This screening covers 10 point defects in crystals that contain niobium. For each crystal, the distance to the site's neighbours, substitution energy and density of states near the Fermi level were computed at the PBE level using VASP.

```
crystal     crystal structure                      defect  mean distance to neighbours (Å)  substitution energy (eV)  DOS within 0.4 eV of the Fermi level (states/eV per atom)
TiNbCo4                 F-43m   W-doped, cell of 24 atoms                             2.77                     0.716                                                       1.54
Nb3Ga                   Pm-3n  Si-doped, cell of 32 atoms                             2.84                    -0.706                                                       1.24
Nb4N3                  I4/mmm   S-doped, cell of 35 atoms                             2.41                     2.594                                                       0.43
Zr2NbN3                 P-3m1   S-doped, cell of 24 atoms                             2.50                     2.371                                                       0.37
HfNb3Al2C2               P3m1  Sc-doped, cell of 32 atoms                             2.26                    -0.169                                                       0.34
TiNbC2                   R-3m   B-doped, cell of 28 atoms                             2.24                     0.462                                                       0.32
TiTaNbAl9                Fmm2  Cd-doped, cell of 36 atoms                             2.88                     1.253                                                       0.31
Ta2NbSi6                 C222  Hf-doped, cell of 36 atoms                             2.74                     0.189                                                       0.31
Ta2NbAl9                 Fmmm  Hf-doped, cell of 36 atoms                             2.86                    -0.180                                                       0.21
Ta2NbN3                   P-6  Hf-doped, cell of 36 atoms                             2.21                    -1.392                                                       0.10
```

The data give no sign of a systematic connection between distance to the site's neighbours and density of states near the Fermi level. In distance to the site's neighbours, Si-doped Nb3Ga and Hf-doped Ta2NbAl9 are almost the same, with 2.84 Å and 2.86 Å. In density of states near the Fermi level, they differ markedly, with 1.24 states/eV per atom and 0.21 states/eV per atom. The distance to the site's neighbours of Cd-doped TiTaNbAl9 is the largest in this set, at 2.88 Å. At the other end, Hf-doped Ta2NbN3 has a distance to the site's neighbours of 2.21 Å. Of the crystals listed, 3 contain nitrogen. These have a mean distance to the site's neighbours of 2.37 Å, compared with 2.66 Å for the remainder.